**Computed static permittivity and minimum optical phonon frequency for crystals that contain aluminium**

Here are static permittivity and minimum optical phonon frequency of 11 crystals that contain aluminium. Every number comes from an r2SCAN calculation in the unnamed plane-wave code.

\begin{tabular}{lrr}
\hline
crystal & static relative permittivity & min. optical phonon at Γ (cm⁻¹) \\
\hline
MgAl2O4 (spinel) & 7.92 & 265.8 \\
AlGa5N6 (P31m) & 9.56 & 151.3 \\
AlGa4InN6 (Cm) & 10.08 & 135.0 \\
ScAl2N3 (P6\_3mc) & 10.13 & 76.2 \\
BeAl2SiAs4 (I-42m) & 10.56 & 116.0 \\
Al4GaAs4P (R3m) & 10.61 & 53.0 \\
YAl3Ga2N6 (P3m1) & 10.62 & 36.0 \\
AlIn3O6 (R3) & 12.36 & 138.3 \\
ScAlO3 (Cm) & 18.04 & 26.2 \\
GaAlN2 (C2/m) & 28.89 & 160.6 \\
AlN (WC type) & 30.22 & 299.7 \\
\hline
\end{tabular}

Sorted by static permittivity, the minimum optical phonon frequency values are scattered without a clear pattern. The static permittivity of AlN is the highest in the set (30.22), and that of MgAl2O4 is the lowest (7.92).